### Results for crystals that contain indium: volume per atom, minimum direct gap, minimum optical phonon frequency and maximum zone-centre phonon frequency without LO shift

This table gives the volume per atom, minimum direct gap, minimum optical phonon frequency and maximum zone-centre phonon frequency without LO shift of 13 crystals that contain indium. The values are results of calculations with PBEsol in the unnamed plane-wave code.

| crystal | structure | volume per atom (Å³) | minimum direct gap (eV) | min. optical phonon at Γ (cm⁻¹) | max. phonon at Γ, no LO shift (cm⁻¹) |
|---|---|---|---|---|---|
| GaInCdTe4 | I-4 | 32.65 | 0.9 | 46.85 | 210.2 |
| Al2GaInP4 | P-4m2 | 21.51 | 1.6 | 68.92 | 451.6 |
| InPS4 | I-4 | 23.88 | 2.4 | 79.77 | 541.8 |
| YIn4N5 | C2/m | 12.91 | 0.6 | 111.21 | 559.8 |
| Y3In2N5 | Immm | 13.69 | 0.9 | 85.64 | 570.1 |
| ScInCdO4 | R3m | 13.62 | 1.3 | 56.29 | 575.1 |
| Y2GaInO6 | R3 | 12.63 | 3.6 | 143.34 | 609.0 |
| Sc4AlInN6 | Pm | 10.95 | 0.8 | 135.67 | 671.1 |
| La2AlInO6 | R-3 | 12.33 | 4.3 | 38.76 | 686.0 |
| AlGaIn2N4 | P2_1 | 13.01 | 0.8 | 97.69 | 696.0 |
| Al3InN4 | C2/m | 9.42 | 3.0 | 181.35 | 711.1 |
| Ca2In2O5 | C2/c | 13.56 | 1.1 | -177.61 | 741.5 |
| Al3InN4 | P3m1 | 11.64 | 1.4 | 93.87 | 806.1 |

On the whole, the volume per atom is smaller where the maximum zone-centre phonon frequency without LO shift is higher. This is a tendency, not a law. Ca2In2O5 is an exception. Its maximum zone-centre phonon frequency without LO shift is higher than that of Sc4AlInN6 (741.5 cm⁻¹ against 671.1 cm⁻¹). Yet its volume per atom, 13.56 Å³, is larger than that of Sc4AlInN6, 10.95 Å³.

ScInCdO4 is a further exception. Its maximum zone-centre phonon frequency without LO shift is higher than that of YIn4N5, 575.1 cm⁻¹ against 559.8 cm⁻¹. Yet its volume per atom is larger, 13.62 Å³ against 12.91 Å³. Consider the 6 crystals that contain nitrogen. Their mean volume per atom is 11.94 Å³. The remaining crystals average 18.60 Å³. In the table, a negative phonon frequency stands for an imaginary frequency. An imaginary frequency means that the structure is not stable in this form.